Below are 8 point defects in crystals that contain phosphorus, each with its change in volume per atom, gap between filled and empty levels and distance to the site's neighbours as calculated with HSE06 in the unnamed code.

```
crystal  crystal structure                      defect  change in volume (%)  gap between filled and empty levels (eV)  mean distance to neighbours (Å)
ZnSnP2               I-42d  Ge-doped, cell of 40 atoms                  -1.2                                      1.73                           2.3571
CdSiP2               I-42d  Fe-doped, cell of 40 atoms                  -0.9                                      1.83                           2.4413
Ca3As2P              P-62m  La-doped, cell of 36 atoms                   0.7                                      0.00                           3.0047
Mg2PN3              Cmc2_1                    8.33% As                   1.0                                      4.96                           1.7726
KPH2O4                Fdd2  As-doped, cell of 32 atoms                   2.0                                      6.70                           1.6913
Cu3PSe4             Pmn2_1                    8.33% Hg                   2.8                                      0.00                           2.6814
AlP            zinc blende                    12.5% Br                   4.0                                      1.27                           2.9728
Ga3B4P7              I-4m2                    12.5% Al                   4.3                                      1.07                           2.2997
```

The distance to the site's neighbours ranges from 1.6913 Å for As-doped KPH2O4 up to 3.0047 Å for La-doped Ca3As2P. Crystals with a larger gap between filled and empty levels mostly have a smaller distance to the site's neighbours. Ga3B4P7 with 12.5% Al and Fe-doped CdSiP2 are one counterexample. The gap between filled and empty levels of Fe-doped CdSiP2 (1.83 eV) is larger than that of Ga3B4P7 with 12.5% Al (1.07 eV), but the distance to the site's neighbours of Fe-doped CdSiP2 (2.4413 Å) is larger than that of Ga3B4P7 with 12.5% Al (2.2997 Å).